Comparing crystals of space group Im-3m by Young's modulus, longitudinal speed of sound and lattice parameter a

The table below lists the Young's modulus, longitudinal speed of sound and lattice parameter a of 17 crystals of space group Im-3m, all calculated with r2SCAN in the unnamed plane-wave code.

```json
[
  {"crystal": "Li4MgHg3", "Young's modulus (GPa)": 44, "longitudinal speed of sound (km/s)": 2.8, "a (Å)": 6.59},
  {"crystal": "Li4Mg3Bi", "Young's modulus (GPa)": 50, "longitudinal speed of sound (km/s)": 4.2, "a (Å)": 6.87},
  {"crystal": "La4MgZn3", "Young's modulus (GPa)": 63, "longitudinal speed of sound (km/s)": 3.6, "a (Å)": 7.61},
  {"crystal": "Y3ScCu4", "Young's modulus (GPa)": 96, "longitudinal speed of sound (km/s)": 4.7, "a (Å)": 6.82},
  {"crystal": "Y4InCu3", "Young's modulus (GPa)": 100, "longitudinal speed of sound (km/s)": 4.5, "a (Å)": 7.12},
  {"crystal": "Th4AsP3", "Young's modulus (GPa)": 104, "longitudinal speed of sound (km/s)": 4.0, "a (Å)": 7.17},
  {"crystal": "YSc3Cu4", "Young's modulus (GPa)": 113, "longitudinal speed of sound (km/s)": 5.2, "a (Å)": 6.59},
  {"crystal": "Sc4AlRu3", "Young's modulus (GPa)": 159, "longitudinal speed of sound (km/s)": 5.9, "a (Å)": 6.47},
  {"crystal": "Al4Ni3Ru", "Young's modulus (GPa)": 226, "longitudinal speed of sound (km/s)": 6.8, "a (Å)": 5.79},
  {"crystal": "AlGa3Co4", "Young's modulus (GPa)": 252, "longitudinal speed of sound (km/s)": 6.2, "a (Å)": 5.68},
  {"crystal": "Al4CoRu3", "Young's modulus (GPa)": 300, "longitudinal speed of sound (km/s)": 7.0, "a (Å)": 5.90},
  {"crystal": "Al4NiRu3", "Young's modulus (GPa)": 310, "longitudinal speed of sound (km/s)": 7.0, "a (Å)": 5.91},
  {"crystal": "Al3GaCo4", "Young's modulus (GPa)": 312, "longitudinal speed of sound (km/s)": 7.2, "a (Å)": 5.66},
  {"crystal": "Al4Rh3Ru", "Young's modulus (GPa)": 320, "longitudinal speed of sound (km/s)": 6.9, "a (Å)": 5.95},
  {"crystal": "WMo3O12", "Young's modulus (GPa)": 323, "longitudinal speed of sound (km/s)": 9.0, "a (Å)": 7.58},
  {"crystal": "W3MoO12", "Young's modulus (GPa)": 341, "longitudinal speed of sound (km/s)": 8.2, "a (Å)": 7.59},
  {"crystal": "Al4Co3Ru", "Young's modulus (GPa)": 346, "longitudinal speed of sound (km/s)": 7.6, "a (Å)": 5.74}
]
```

There is a rough trend that the longitudinal speed of sound is higher where the Young's modulus is higher. Th4AsP3 and Y3ScCu4 do not follow this. The Young's modulus of Th4AsP3 is higher (104 GPa versus 96 GPa), but its longitudinal speed of sound of 4.0 km/s is lower than the 4.7 km/s of Y3ScCu4.

Al4Co3Ru and WMo3O12 also go against the trend: the Young's modulus of Al4Co3Ru is higher (346 GPa against 323 GPa), yet its longitudinal speed of sound is lower (7.6 km/s against 9.0 km/s). The highest longitudinal speed of sound in the table belongs to WMo3O12 (9.0 km/s), the lowest longitudinal speed of sound to Li4MgHg3 (2.8 km/s). If we split the table, the 3 crystals that contain magnesium average 3.5 km/s in longitudinal speed of sound, and the remaining ones 6.4 km/s.